**Crystals of space group Cmmm: formation energy, minimum optical phonon frequency and Poisson's ratio**

The formation energy, minimum optical phonon frequency and Poisson's ratio in the following table were computed in MACE with MACE-MPA-0, for 13 crystals of space group Cmmm.

\begin{tabular}{lrrr}
\hline
crystal & formation energy (eV/atom) & min. optical phonon at Γ (cm⁻¹) & Poisson's ratio \\
\hline
TaW3Si8 & -0.372 & 112 & 0.230 \\
Mg7ZnSe8 & -1.139 & 56 & 0.237 \\
Na7InO4 & -1.115 & 60 & 0.251 \\
KLiTa2S6 & -0.886 & -240 & 0.264 \\
Co3Ru & 0.156 & 92 & 0.265 \\
In3CoNi2 & -0.079 & 48 & 0.293 \\
ZrNbNi4Si4 & -0.701 & 86 & 0.298 \\
CoNiCu2 & 0.129 & 94 & 0.312 \\
Hf3NbO8 & -3.369 & -182 & 0.325 \\
Al4CoPtIr2 & -0.847 & 85 & 0.343 \\
TaNb3O8 & -2.652 & 42 & 0.357 \\
TaNbO4 & -2.689 & 86 & 0.361 \\
Ni3IrSi8 & -0.390 & 56 & 0.381 \\
\hline
\end{tabular}

Ni3IrSi8 has the highest Poisson's ratio in the table, 0.381, and TaW3Si8 the lowest, 0.230. Comparing the formation energy with the Poisson's ratio, there is no clear relation between them for this set of crystals. For the 4 crystals that contain niobium, the average Poisson's ratio is 0.335. For all the others it is 0.286. The table lists imaginary phonon frequencies as negative numbers. Any such entry shows that the crystal is not stable in the structure used.